Minimum direct gap, electron affinity and ionisation energy of films with (010) faces

Below are minimum direct gap, electron affinity and ionisation energy for 9 films with (010) faces. All numbers come from LDA calculations run in SIESTA. The crystal structures were relaxed beforehand with PBEsol.

```
crystal         crystal structure    film  minimum direct gap (eV)  electron affinity (eV)  ionisation energy (eV)
Li2ScBiS4(010)               C2/m   3.8 Å                      2.8                   3.006                   5.719
Y2Hf2O7(010)                 C2/m   4.7 Å                      3.3                   1.851                   5.140
Mg4TeSe3(010)                  Cm   8.6 Å                      2.6                   3.638                   6.286
Si2GeN4(010)               P2_1/m   5.9 Å                      1.6                   4.748                   6.353
Cu2SnS3(010)                   Cc  11.4 Å                      0.2                   4.908                   5.105
HfO2(010)                  P2_1/c   7.7 Å                      2.3                   1.620                   3.873
SiGeO4(010)                  Cmmm  12.2 Å                      2.2                   5.861                   8.082
Li4TaAlO6(010)               Amm2  10.3 Å                      3.3                   2.314                   5.440
NbVO5(010)                     Cm   9.3 Å                      1.7                   5.307                   6.887
```

Broadly, where the electron affinity is larger, the minimum direct gap is smaller. Li2ScBiS4(010) and HfO2(010) go against this: Li2ScBiS4(010) has the larger electron affinity (3.006 eV against 1.620 eV), yet its minimum direct gap is larger, 2.8 eV against 2.3 eV. A further exception: SiGeO4(010) has the larger electron affinity (5.861 eV against 4.748 eV for Si2GeN4(010)), but its minimum direct gap (2.2 eV) is larger than the 1.6 eV of Si2GeN4(010).